We calculate the Fermi velocity and density of states near the Fermi level of 8 crystals with the antifluorite structure with LDA, running SIESTA 5.4.2, and collect the results in this table. The mean atomic mass does not come from the calculations. It follows directly from the formula.

```
crystal,mean Fermi velocity (×10⁵ m/s),mean atomic mass (u),DOS within 0.2 eV of the Fermi level (states/eV per atom)
Al2Mo,3.54,50,1.27
Ni2Si,4.56,48,0.67
Pt2Si,5.12,139,0.57
Pd2Si,5.76,80,0.57
In2Pt,11.59,142,0.37
In2Au,11.79,142,0.33
Rh2P,8.78,79,0.31
Al2Au,11.04,84,0.30
```

- The table's highest Fermi velocity belongs to In2Au (11.79 ×10⁵ m/s), its lowest to Al2Mo (3.54 ×10⁵ m/s).
- The data show a tendency for the Fermi velocity to follow the mean atomic mass, so crystals with a higher mean atomic mass mostly show a higher Fermi velocity.
- Pt2Si and Rh2P run against this tendency: Pt2Si has the higher mean atomic mass (139 u against 79 u), yet its Fermi velocity is lower (5.12 ×10⁵ m/s against 8.78 ×10⁵ m/s).
- Averaged over the 3 crystals that contain silicon, the Fermi velocity comes to 5.15 ×10⁵ m/s. The other crystals give a mean of 9.35 ×10⁵ m/s.
- The Fermi velocity follows no steady trend as one element moves down its group: Ni2Si 4.56 ×10⁵ m/s, Pd2Si 5.76 ×10⁵ m/s, Pt2Si 5.12 ×10⁵ m/s.